This entry lists 11 crystals that contain nickel together with their density, mean nearest-neighbour distance and net spin moment per atom, which I obtained from PBEsol calculations in GPAW. The mean atomic mass is not a result of the calculations. It follows directly from the formula.

| crystal | density (g/cm³) | mean atomic mass (u) | mean nearest-neighbour distance (Å) | net moment per atom (μB) |
|---|---|---|---|---|
| Na4AlGaNi2F14 (C2/m) | 3.57 | 26.00 | 1.97 | 0.2 |
| ZnNiO2 (Cm) | 5.74 | 39.02 | 1.93 | 0.0 |
| CeAl2Ni (Cmcm) | 5.83 | 63.19 | 2.53 | 0.1 |
| Al4CoNi3 (Im-3m) | 6.08 | 42.87 | 2.48 | 0.1 |
| Al7Co3Ni2Pt2 (P2/m) | 8.37 | 62.37 | 2.49 | 0.1 |
| Fe2Co2Ni7Cu (P-4m2) | 9.16 | 58.66 | 2.44 | 1.0 |
| Co2NiCu2 (Immm) | 9.33 | 60.73 | 2.45 | 0.7 |
| Fe6NiPt (P4/mmm) | 10.27 | 73.61 | 2.48 | 2.1 |
| Co6NiPt (P4/mmm) | 11.31 | 75.92 | 2.47 | 1.4 |
| Co3Ni3CuPt (P-4m2) | 11.32 | 76.44 | 2.48 | 0.9 |
| Fe2NiPt (I4/mmm) | 12.42 | 91.37 | 2.57 | 1.6 |

On the whole, the density is higher where the net spin moment per atom is larger. Compare Na4AlGaNi2F14 with CeAl2Ni: the first has the larger net spin moment per atom (0.2 μB against 0.1 μB) and still the lower density (3.57 g/cm³ against 5.83 g/cm³). Averaged over the 3 crystals that contain iron, the net spin moment per atom is 1.6 μB. For the rest it is 0.4 μB. These results say nothing about whether each crystal can actually be made, and some exist only on paper.